This data set lists the maximum atomic spin moment, surface energy and density of states near the Fermi level of 7 films that contain vanadium, all calculated with PBEsol in CP2K.

\begin{tabular}{lrrrrr}
\hline
crystal & crystal structure & film & max. spin moment of an atom (μB) & surface energy (J/m²) & DOS within 0.2 eV of the Fermi level (states/eV per atom) \\
\hline
NbVO4(100) & P-42\_1m & 4.7 Å & 1.917 & 1.1 & 0.4 \\
NbVN2(100) & Imm2 & 5.7 Å & 1.532 & 3.2 & 0.5 \\
VSi2(0001) & P6\_422 & 10.6 Å & 1.324 & 2.4 & 0.6 \\
VO2(100) & rutile & 4.6 Å & 1.157 & 0.9 & 0.4 \\
TaVN(100) & P4/nmm & 6.1 Å & 1.108 & 3.4 & 0.8 \\
VW2Si6(010) & Immm & 3.9 Å & 1.097 & 2.6 & 1.1 \\
V2C(11-20) & CdI2 type & 7.2 Å & 0.814 & 3.7 & 0.6 \\
\hline
\end{tabular}

The largest maximum atomic spin moment in the table belongs to NbVO4(100), at 1.917 μB. The smallest belongs to V2C(11-20), at 0.814 μB. The maximum atomic spin moment and the density of states near the Fermi level tend to run in opposite directions here: a larger maximum atomic spin moment usually comes with a lower density of states near the Fermi level.

NbVN2(100) and VO2(100) go against this tendency. The maximum atomic spin moment of NbVN2(100) (1.532 μB) is larger than that of VO2(100) (1.157 μB), yet its density of states near the Fermi level (0.5 states/eV per atom) is higher than the density of states near the Fermi level of VO2(100) (0.4 states/eV per atom). With a maximum atomic spin moment of 1.108 μB for TaVN(100) and 1.097 μB for VW2Si6(010), the two are close in this respect. Their density of states near the Fermi level, however, differs clearly, at 0.8 states/eV per atom against 1.1 states/eV per atom.